Computed volume per atom and density for crystals that contain iron

For 7 crystals that contain iron, volume per atom and density were calculated with RPBE, using VASP 6.6.1. The results are tabulated below. The mass column is derived from the formula alone.

```
crystal         structure  volume per atom (Å³)  density (g/cm³)  mean atomic mass (u)
MnFe2N2             P-3m1                   9.4             6.87                 38.93
FeO             rock salt                  10.3             5.79                 35.92
FeNi3          Cu3Au type                  11.5             8.38                 57.98
AlFe            CsCl type                  12.1             5.69                 41.41
FePt               P4/mmm                  14.3            14.52                125.46
KFeF3    cubic perovskite                  15.3             3.30                 30.39
FeAu                 R-3m                  15.8            13.30                126.41
```

The highest density in the table belongs to FePt (14.52 g/cm³), the lowest to KFeF3 (3.30 g/cm³). The table shows a tendency for mean atomic mass to follow density. Crystals with a higher density mostly have a higher mean atomic mass. MnFe2N2 and AlFe break the pattern. Density: 6.87 g/cm³ for MnFe2N2, 5.69 g/cm³ for AlFe. Mean atomic mass: 38.93 u for MnFe2N2, 41.41 u for AlFe, so the mean atomic mass of MnFe2N2 is lower. The lower density of AlFe comes from more room per atom, not lighter atoms. Volume per atom is 12.1 Å³ for AlFe and 9.4 Å³ for MnFe2N2. Since density is mean atomic mass divided by volume per atom, this outweighs the heavier atoms of AlFe.